# Hydrogen interstitials compared by maximum shift of a host atom and defect formation energy

For 16 hydrogen interstitials the table gives maximum shift of a host atom and defect formation energy. The numbers were calculated with PBEsol, run in VASP.

| crystal | crystal structure | defect | max. shift of a host atom (Å) | defect formation energy (eV) |
|---|---|---|---|---|
| CaMg2Bi2 | P-3m1 | H interstitial, cell of 31 atoms | 0.33 | 1.07 |
| MgZnO2 | R-3m | H interstitial, cell of 29 atoms | 0.23 | 2.69 |
| K2TaNbO6 | P4/mmm | H interstitial, cell of 31 atoms | 0.18 | 3.09 |
| MgO | wurtzite | H interstitial, cell of 49 atoms | 0.82 | 2.48 |
| AlAuO2 | P6_3/mmc | H interstitial, cell of 33 atoms | 0.09 | 1.06 |
| HfTiW2O8 | Cmm2 | H interstitial, cell of 25 atoms | 0.42 | 0.80 |
| Al4GeO8 | C2/m | H interstitial, cell of 27 atoms | 0.28 | 2.24 |
| CdSe | wurtzite | H interstitial, cell of 37 atoms | 0.54 | 1.63 |
| IrO2 | P4_2/mnm | H interstitial, +0.75% biaxial strain in the (001) plane, cell of 25 atoms | 0.30 | 0.05 |
| Si3N4 | P6_3/m | H interstitial, cell of 29 atoms | 0.24 | 3.56 |
| TiAl2 | Pmmn | H interstitial, cell of 25 atoms | 0.07 | -0.71 |
| Sr2Al7In | C222 | H interstitial, cell of 31 atoms | 0.19 | 0.26 |
| Pd | hcp | H interstitial, cell of 37 atoms | 0.03 | -0.32 |
| ZrSeO | P4/nmm | H interstitial, cell of 25 atoms | 0.13 | 1.79 |
| GaIn2N3 | Imm2 | H interstitial, cell of 31 atoms | 0.57 | 0.72 |
| SiO2 | P4_32_12 | H interstitial, cell of 25 atoms | 0.03 | 2.40 |

Knowing the maximum shift of a host atom here tells you little about the defect formation energy.

The defect energies are for neutral defects, with atoms exchanged with the pure elements.